This memo covers 11 point defects in crystals that contain copper. For each one the table gives the distance to the site's neighbours and change in volume per atom, calculated with PBE in VASP 6.6.1.

| crystal | crystal structure | defect | mean distance to neighbours (Å) | change in volume (%) |
|---|---|---|---|---|
| RbCu4S3 | P4/mmm | La-doped, cell of 32 atoms | 3.56 | -5.6 |
| Cu2AuSn3 | Cm | 16.7% Pb | 2.86 | 1.7 |
| TiCu | Amm2 | 16.7% Zr | 2.84 | 3.6 |
| CuRu3 | P-6m2 | 11.1% Ag | 2.75 | 1.0 |
| CuInS2 | I-42d | Pb-doped, cell of 32 atoms | 2.73 | 1.6 |
| Cu | fcc | Pd-doped, cell of 27 atoms | 2.61 | 1.3 |
| Sr2CuO3 | Immm | 25% Y | 2.50 | -1.3 |
| AlCoCu | half-Heusler | Cd-doped, cell of 24 atoms | 2.50 | 2.2 |
| InTlCu2Se4 | I-4 | Pt-doped, cell of 32 atoms | 2.47 | 1.1 |
| Ba2CuTeO2 | P4/mmm | In-doped, cell of 24 atoms | 2.21 | 0.9 |
| CuBr | zinc blende | S-doped, cell of 32 atoms | 2.18 | -1.3 |

I find the largest distance to the site's neighbours for La-doped RbCu4S3, 3.56 Å, and the smallest distance to the site's neighbours for S-doped CuBr, 2.18 Å. I see no clear relation between change in volume per atom and distance to the site's neighbours in this table.